# Calculated density and minimum direct gap of crystals of two elements

For 8 crystals of two elements, the density and minimum direct gap were calculated with BLYP+D3, using SIESTA 5.4.2. The results are collected in the following table. The mean atomic mass listed in the table followed from the formula alone, not from the calculations.

| crystal | structure | density (g/cm³) | minimum direct gap (eV) | mean atomic mass (u) |
|---|---|---|---|---|
| MgS | P6_3mc | 2.034 | 3.676 | 28 |
| MgS | rock salt | 2.559 | 3.680 | 28 |
| SiO2 | rutile | 4.068 | 4.871 | 20 |
| ZnS | P6_3mc | 4.119 | 2.304 | 49 |
| CdS | P6_3mc | 4.747 | 1.200 | 72 |
| ZnTe | zinc blende | 5.402 | 1.061 | 96 |
| ZnAs | Pbca | 5.724 | 0.772 | 70 |
| ZnO | rock salt | 6.669 | 2.139 | 41 |

The minimum direct gap and the mean atomic mass largely ran against each other: a larger minimum direct gap usually came with a lower mean atomic mass. An exception was found in ZnS and ZnO. Although the minimum direct gap was larger for ZnS (2.304 eV) than for ZnO (2.139 eV), the mean atomic mass of ZnS was higher: 49 u against 41 u. Splitting the table into the 4 crystals that contain zinc and the rest gave mean values of the minimum direct gap of 1.569 eV and 3.357 eV, respectively.